## Calculated band gaps of crystals of three elements

Below are 9 crystals of three elements with their band gaps. We computed them with G0W0@LDA, using ABINIT 10.8.3. All crystal structures had been relaxed with PBE before these calculations. The mean atomic mass was not computed. It is taken from each formula.

| crystal | band gap (eV) | mean atomic mass (u) |
|---|---|---|
| ZrPtSi (half-Heusler) | 1.627 | 104.8 |
| TlCdCl3 (cubic perovskite) | 3.652 | 84.6 |
| Sr3SiSe (P3m1) | 0.915 | 74.0 |
| CsCdCl3 (cubic perovskite) | 3.485 | 70.3 |
| RbCdCl3 (cubic perovskite) | 3.671 | 60.8 |
| PbTiO3 (P4mm) | 3.532 | 60.6 |
| KCdCl3 (cubic perovskite) | 3.770 | 51.6 |
| SrTiO3 (Amm2) | 3.673 | 36.7 |
| ZrTiO4 (P-4m2) | 3.860 | 33.8 |

- Where the band gap is larger, the mean atomic mass is usually lower.
- The trend fails for TlCdCl3 and CsCdCl3. TlCdCl3 has the larger band gap of the two, 3.652 eV against 3.485 eV. Still, its mean atomic mass is higher, at 84.6 u against 70.3 u.
- Of all crystals here, ZrTiO4 has the largest band gap (3.860 eV) and Sr3SiSe the smallest band gap (0.915 eV).